## Calculated electron affinity, ionisation energy and band gap of films with (010) faces

For 10 films with (010) faces I calculated the electron affinity, ionisation energy and band gap with AM05, running the calculations in SIESTA. The table lists the results. The geometries were relaxed with r2SCAN in a separate step before I ran these calculations.

| crystal | crystal structure | film | electron affinity (eV) | ionisation energy (eV) | band gap (eV) |
|---|---|---|---|---|---|
| Al4GaSb5(010) | Imm2 | 10.9 Å | 3.98 | 4.6 | 0.599 |
| LiBO2(010) | P2_1/c | 10.9 Å | 0.74 | 6.4 | 5.663 |
| ZrTiO4(010) | P2_1/m | 7.7 Å | 3.49 | 7.2 | 3.721 |
| Pb3TeSe2(010) | C2/c | 13.2 Å | 3.82 | 4.6 | 0.816 |
| ZnSiAsP(010) | Cc | 3.9 Å | 4.17 | 5.5 | 1.298 |
| Si2Ge3Sn(010) | Imm2 | 6.1 Å, H-capped | 3.05 | 4.1 | 1.090 |
| OsP2(010) | Pnnm | 11.8 Å | 4.69 | 5.2 | 0.541 |
| Y2Si2O7(010) | P2_1/c | 5.4 Å | 1.97 | 5.9 | 3.885 |
| Ta2O5(010) | Pmmn | 19.5 Å | 4.51 | 5.4 | 0.899 |
| Ge2Sb2Te5(010) | Cm | 12.0 Å | 3.95 | 4.4 | 0.499 |

The electron affinity ranges from 0.74 eV for LiBO2(010) up to 4.69 eV for OsP2(010). Most crystals with a larger electron affinity come out with a smaller band gap. This does not hold for ZnSiAsP(010) and Pb3TeSe2(010): ZnSiAsP(010) has the larger electron affinity of the two, 4.17 eV against 3.82 eV, and still the larger band gap, 1.298 eV against 0.816 eV.